Crystals that contain antimony, computed maximum zone-centre phonon frequency without LO shift, Young's modulus, longitudinal speed of sound and elastic constant C13

For 13 crystals that contain antimony, the maximum zone-centre phonon frequency without LO shift, Young's modulus, longitudinal speed of sound and elastic constant C13 were calculated in UPET with PET-MAD-S 1.6. The results are tabulated here.

| crystal | max. phonon at Γ, no LO shift (cm⁻¹) | Young's modulus (GPa) | longitudinal speed of sound (km/s) | C13 (GPa) |
|---|---|---|---|---|
| Tl3SbTe3 (R3m) | 153.91 | 13.80 | 1.8 | 12 |
| Ge3Sb4 (P6_3/m) | 219.30 | 25.11 | 2.9 | 24 |
| NaSbTeSe (R3m) | 174.49 | 43.64 | 3.3 | 20 |
| AuSbTe2 (R3m) | 144.86 | 51.51 | 2.9 | 34 |
| GaIn2Sb3 (I-4m2) | 202.57 | 60.26 | 3.7 | 34 |
| LiSbSe2 (R-3m) | 244.57 | 60.50 | 3.7 | 21 |
| AlGaInSb3 (I4mm) | 266.87 | 67.48 | 3.9 | 23 |
| Al3SbPN (P3m1) | 712.74 | 71.61 | 5.7 | 55 |
| Sr2Ag2SbAs (P-6m2) | 177.23 | 75.21 | 3.8 | 21 |
| Al4Sb3As (P-4m2) | 349.26 | 78.15 | 4.8 | 41 |
| Al2GaSb2As (I-4m2) | 349.54 | 81.03 | 4.7 | 42 |
| AlGa2SbAs2 (I-4m2) | 360.64 | 93.81 | 4.8 | 45 |
| K2TaSbO6 (P4/mmm) | 811.94 | 309.13 | 7.4 | 64 |

For K2TaSbO6 the Young's modulus is 309.13 GPa, the highest Young's modulus listed. For Tl3SbTe3 it is 13.80 GPa, the lowest Young's modulus listed. Where the longitudinal speed of sound is higher, the Young's modulus is usually higher too. Al3SbPN runs against this: its longitudinal speed of sound is higher than that of Al2GaSb2As (5.7 km/s against 4.7 km/s), yet its Young's modulus is lower (71.61 GPa against 81.03 GPa).